### Exercise: density and volume per atom for crystals that contain platinum

This exercise uses 7 crystals that contain platinum. Their density and volume per atom come from calculations with PBEsol in CP2K 2026.2.

| crystal | density (g/cm³) | volume per atom (Å³) |
|---|---|---|
| Al8CoCuPtRh (Cmmm) | 5.4 | 16.3 |
| CdPtH6 (R-3) | 7.3 | 8.9 |
| PtSn4 (Ccce) | 9.0 | 24.7 |
| PtSe2 (Pnnm) | 9.4 | 20.8 |
| Cu2Pt3 (P-3m1) | 16.0 | 14.8 |
| CuPt3 (Cu3Au type) | 18.9 | 14.2 |
| TaPt4 (I4/m) | 20.8 | 15.3 |

Is the density related to the volume per atom here? The table shows no clear link. Recall the relation. Density equals mean atomic mass over volume per atom. If the mass is in u and the volume in Å³, the factor 1.6605 converts the result to g/cm³. The volume per atom ranges from 8.9 Å³ for CdPtH6 to 24.7 Å³ for PtSn4.